Calculated formation energy and density for crystals of space group Cmcm

For 13 crystals of space group Cmcm, the formation energy and density given here were computed at the PBE level using Quantum ESPRESSO.

| crystal | formation energy (eV/atom) | density (g/cm³) |
|---|---|---|
| Na3TiF8 | −2.8176 | 2.4 |
| BaSi6 | −0.0931 | 3.6 |
| SrCuBiO3 | −1.3436 | 7.3 |
| RbAu2Br3 | −0.6394 | 5.8 |
| SrCuBiS3 | −0.9058 | 5.5 |
| CuSe | −0.1283 | 5.9 |
| Na3ZrF8 | −2.9373 | 2.6 |
| CsCaYTe3 | −1.3516 | 4.2 |
| SrMg2 | −0.0294 | 2.3 |
| YRe2SiC | −0.4879 | 10.6 |
| SrCuBiSe3 | −0.8455 | 6.4 |
| ZrTlCuS3 | −1.0175 | 5.7 |
| YRe2GeC | −0.2968 | 11.2 |

Within this table, knowing the density of a crystal gives little indication of its formation energy. The density is highest for YRe2GeC and lowest for SrMg2, with values of 11.2 g/cm³ and 2.3 g/cm³ respectively. No consistent direction of the density is seen down the group: SrCuBiO3 7.3 g/cm³, SrCuBiS3 5.5 g/cm³, SrCuBiSe3 6.4 g/cm³. For the 3 entries that contain yttrium, the density averages 8.7 g/cm³. The corresponding mean for the other entries is 4.8 g/cm³.

Whether all of these crystals can actually be made is not shown by such calculations, and some are known only on paper.